Calculated distance to the site's neighbours, substitution energy and change in volume per atom of point defects in crystals that contain indium

We calculated the distance to the site's neighbours, substitution energy and change in volume per atom for 8 point defects in crystals that contain indium with r2SCAN in the unnamed plane-wave code. The results are given in the table.

| crystal | crystal structure | defect | mean distance to neighbours (Å) | substitution energy (eV) | change in volume (%) |
|---|---|---|---|---|---|
| Ga4In3As2P5 | Cm | Si-doped, cell of 28 atoms | 2.440 | 1.8 | -0.27 |
| GaInTe2 | I4/mcm | Ge-doped, cell of 32 atoms | 2.700 | 1.2 | 0.14 |
| InTlP2 | Cm | Si-doped, −2% biaxial strain in the (11-20) plane, cell of 36 atoms | 2.306 | 1.1 | -0.65 |
| AlIn5As2P4 | Cm | N-doped, cell of 36 atoms | 2.191 | 1.1 | -2.92 |
| AlIn3B2Sb6 | C222 | Si-doped, cell of 24 atoms | 2.092 | 0.6 | -2.54 |
| GaInSb2 | P3m1 | Cd-doped, cell of 36 atoms | 2.775 | 0.5 | -0.64 |
| RbIn2Au4 | I4/mcm | Sr-doped, cell of 28 atoms | 3.326 | -1.2 | -0.99 |
| Sc3InB | Pm-3m | C-doped, cell of 35 atoms | 2.284 | -1.6 | -1.32 |

Reading down the column, we found the largest distance to the site's neighbours for Sr-doped RbIn2Au4 (3.326 Å) and the smallest distance to the site's neighbours for Si-doped AlIn3B2Sb6 (2.092 Å). As a rule, though not without exceptions, the crystals with the larger distance to the site's neighbours were also those with the larger change in volume per atom. For Sr-doped RbIn2Au4 compared with Si-doped Ga4In3As2P5, the tendency was reversed. The distance to the site's neighbours was 3.326 Å against 2.440 Å, while the change in volume per atom was -0.99 % against -0.27 %, so Sr-doped RbIn2Au4 had the larger distance to the site's neighbours and still the smaller change in volume per atom. All defects were taken as neutral. Their energies referred to atoms exchanged with the pure elements.